Table of ionisation energy, electron affinity and layer spacing for sheets that contain titanium

I used the unnamed code with r2SCAN+D3(BJ) to calculate the ionisation energy, electron affinity and layer spacing of 8 sheets that contain titanium, and the table lists the results.

```
crystal           form  ionisation energy (eV)  electron affinity (eV)  layer spacing (Å)
TiGeTe6       2 layers                   4.890                    4.38             6.9220
TiS3          3 layers                   5.575                    5.08             8.7407
Zr2TiSnN4Cl4  2 layers                   6.832                    5.08             8.0525
HfTi2Se6      2 layers                   5.465                    5.42             6.1103
Hf2TiSe4S2    2 layers                   5.849                    5.42             6.0696
HfTiSe4       2 layers                   5.572                    5.43             6.1375
HfTiSe2S2     3 layers                   5.867                    5.56             5.9975
ZrHf2TiS8     3 layers                   6.554                    5.65             5.8427
```

Where one crystal has a larger electron affinity than another, its layer spacing is in most cases smaller. TiS3 does not fit this tendency: its electron affinity is larger than that of TiGeTe6 (5.08 eV against 4.38 eV), yet its layer spacing is larger (8.7407 Å against 6.9220 Å).

The electron affinity ranges from 4.38 eV for TiGeTe6 to 5.65 eV for ZrHf2TiS8. Crystals that contain hafnium, of which there are 5, average 5.50 eV in electron affinity, while the others average 4.85 eV.